The table lists effective hole mass and effective electron mass for 10 sheets that contain selenium, all computed with GLLB-SC in GPAW. All structures had been relaxed with r2SCAN before these runs.

```
crystal     hole mass (mₑ)  electron mass (mₑ)
Pb2SeS               0.305                 0.2
GaIn5Se6             5.975                 0.2
In4Se3S              4.510                 0.2
WSeS                 0.404                 0.3
Sn2SeS3              0.511                 0.4
WMoTeSe3             0.528                 0.4
MoSeS                0.565                 0.5
Mo2TeSe3             0.641                 0.5
Mo4Te3Se4S           0.638                 0.6
Pt4Te4Se3S           0.755                 1.9
```

GaIn5Se6 has the largest effective hole mass (5.975 mₑ), Pb2SeS the smallest (0.305 mₑ). Sorting by the effective electron mass does not sort the effective hole mass in any clear way.